Here I collect 12 crystals of space group P6_3/mmc together with their density, formation energy and volume per atom. All values come from my own PBEsol calculations in the unnamed plane-wave code.

```
crystal  density (g/cm³)  formation energy (eV/atom)  volume per atom (Å³)
Ti4SiC3             4.70                     -0.9328                 11.29
AlCu3               7.55                     -0.2025                 11.96
Nb4SiC3             7.34                     -0.6441                 12.33
Zn2Ag               9.00                     -0.0406                 14.68
Hf3AlC2            10.84                     -0.8474                 14.98
ZrPt3              17.57                     -1.0482                 15.98
ThPd3              12.74                     -0.9389                 17.96
LiAlS2              2.12                     -1.0971                 19.24
Sc2BiP              6.32                     -1.1485                 21.65
HgSe                8.32                     -0.0978                 27.90
Ac3Ge               9.43                     -0.2065                 33.18
KBa3                3.03                      0.1117                 61.80
```

If there is a connection between volume per atom and density in these crystals, the table does not show it clearly. Density is the mean atomic mass divided by the volume per atom. With the mass in u and the volume in Å³, I multiply by 1.6605 to get g/cm³.